For 6 films that contain iron, the net spin moment per atom and density of states near the Fermi level given here come from vdW-DF-cx calculations run in SIESTA 5.4.2. Before these calculations, all structures had been relaxed with PBE.

| crystal | crystal structure | film | net moment per atom (μB) | DOS within 0.2 eV of the Fermi level (states/eV per atom) |
|---|---|---|---|---|
| FeCo4(001) | Immm | 12.6 Å | 1.843 | 1.08 |
| Fe3Ni2(001) | Immm | 20.0 Å | 1.833 | 0.92 |
| YFe2B2(100) | I4/mmm | 7.2 Å | 0.524 | 0.66 |
| Fe3Pt(111) | Cu3Au type | 6.5 Å | 2.279 | 1.29 |
| FeNi(11-20) | WC type | 8.8 Å | 1.725 | 1.03 |
| FeNi3(111) | Cu3Au type | 6.1 Å | 1.258 | 0.96 |

In general, the net spin moment per atom is larger where the density of states near the Fermi level is higher. Compare FeNi(11-20) with Fe3Ni2(001): the density of states near the Fermi level is 1.03 states/eV per atom against 0.92 states/eV per atom, while the net spin moment per atom is 1.725 μB against 1.833 μB, so the net spin moment per atom of FeNi(11-20) is smaller despite its higher density of states near the Fermi level. Fe3Pt(111) has the largest net spin moment per atom in the table (2.279 μB), and YFe2B2(100) has the smallest net spin moment per atom (0.524 μB).